Calculated electron affinity and mean nearest-neighbour distance of films that contain aluminium

The following table contains calculated values of the electron affinity and mean nearest-neighbour distance for 12 films that contain aluminium. The calculations were performed in the unnamed plane-wave code with r2SCAN+D3(BJ)-ATM.

| crystal | crystal structure | film | electron affinity (eV) | mean nearest-neighbour distance (Å) |
|---|---|---|---|---|
| Al2O3(100) | C2/m | 11.6 Å | 1.9 | 1.781 |
| ScAlN2(110) | P4/mmm | 15.0 Å | 2.2 | 2.093 |
| TaAlO4(001) | C2/m | 18.4 Å | 2.8 | 1.859 |
| AlGaCu2O4(11-20) | P-3m1 | 7.4 Å | 3.4 | 1.837 |
| ZnAlNO(100) | Pca2_1 | 13.7 Å | 3.5 | 1.834 |
| AlGaInP3(11-20) | P3m1 | 4.0 Å | 3.6 | 2.320 |
| ZnAlPS(11-20) | R3m | 9.6 Å | 3.9 | 2.289 |
| AlGa4InN6(010) | Cm | 4.9 Å | 4.3 | 1.872 |
| Al6As5P(10-10) | P31m | 6.0 Å | 4.4 | 2.406 |
| Al2GaInN4(100) | I-4 | 6.8 Å | 4.6 | 1.858 |
| AlCuSe2(110) | I-42d | 6.0 Å | 4.8 | 2.350 |
| AlGa2As3(100) | Imm2 | 6.0 Å | 4.8 | 2.432 |

The mean nearest-neighbour distance ranges from 1.781 Å for Al2O3(100) to 2.432 Å for AlGa2As3(100). A tendency is apparent: where the electron affinity is larger, the mean nearest-neighbour distance is usually larger as well. One exception is Al2GaInN4(100), compared with AlGaInP3(11-20). Although the electron affinity of Al2GaInN4(100) is larger (4.6 eV against 3.6 eV), its mean nearest-neighbour distance (1.858 Å) is smaller than that of AlGaInP3(11-20) (2.320 Å).